Table of minimum direct gaps for crystals that contain oxygen

For 14 crystals that contain oxygen, the table gives the minimum direct gaps as calculated with HSE06 in the unnamed code. Structural relaxation had been carried out separately, with PBEsol. The mean atomic mass is not a result of the calculations but follows from the formula.

```
crystal     structure  mean atomic mass (u)  minimum direct gap (eV)
ScAlO3            R3c                    24                     6.87
MgZnSi2O6          R3                    24                     6.80
Sr3V2O8          R-3m                    38                     5.43
SnC3O8             C2                    24                     4.82
ZrTiO4           Pnc2                    34                     4.80
Zr2HfTiO8        C222                    45                     4.67
Sr2LaTaO6        Pmm2                    59                     4.14
Ba3ZrSn2O9     P4/mmm                    59                     3.57
Ba3Sc2O6       I4/mmm                    54                     3.51
KLaScTaO6        P4mm                    50                     3.44
Cu2O            Pn-3m                    48                     2.08
MgPbO3            R3c                    56                     2.07
Ba2NbAlO6      P4/mmm                    49                     2.02
LiBiO3         P2_1/c                    53                     1.94
```

In the table, the largest minimum direct gap belongs to ScAlO3 (6.87 eV) and the smallest minimum direct gap to LiBiO3 (1.94 eV). The minimum direct gap and the mean atomic mass tend to move in opposite directions across the table. A counterexample is Sr2LaTaO6, whose minimum direct gap of 4.14 eV is larger than the 2.02 eV of Ba2NbAlO6, while its mean atomic mass, 59 u, is higher than the 49 u found for Ba2NbAlO6. Also contrary to the tendency, Ba3ZrSn2O9 has a larger minimum direct gap than LiBiO3, 3.57 eV compared with 1.94 eV, while its mean atomic mass, at 59 u, is higher than the 53 u found for LiBiO3. Calculations of this kind do not show whether all of these crystals can be made, and some exist only on paper.